## Survey of electron affinity and minimum direct gap in sheets that contain tin

For this screening we calculated the electron affinity and minimum direct gap of 7 sheets that contain tin using PBE as implemented in GPAW, and the results are collected in the table. Structural relaxation was done in a separate step with PBE+D3(BJ), ahead of these calculations.

```
crystal	form	electron affinity (eV)	minimum direct gap (eV)
SnS2	turned 180°, S over Sn	5.29	1.7
GeSn2Se6	single layer	5.34	0.8
PtSnSe4	3 layers	4.88	0.6
HfSnS4	2 layers	6.31	0.8
HfSn2S6	2 layers	5.85	1.0
PtSnS4	3 layers	4.91	1.3
SnSe2	3 layers	5.04	1.0
```

Across this set, knowing the electron affinity of a crystal says little about its minimum direct gap. At the top of the range, the minimum direct gap of SnS2 is largest, at 1.7 eV. At the bottom sits PtSnSe4, with 0.6 eV. SnS2 and GeSn2Se6 have nearly the same electron affinity (5.29 eV and 5.34 eV), but their values of minimum direct gap differ clearly: 1.7 eV against 0.8 eV.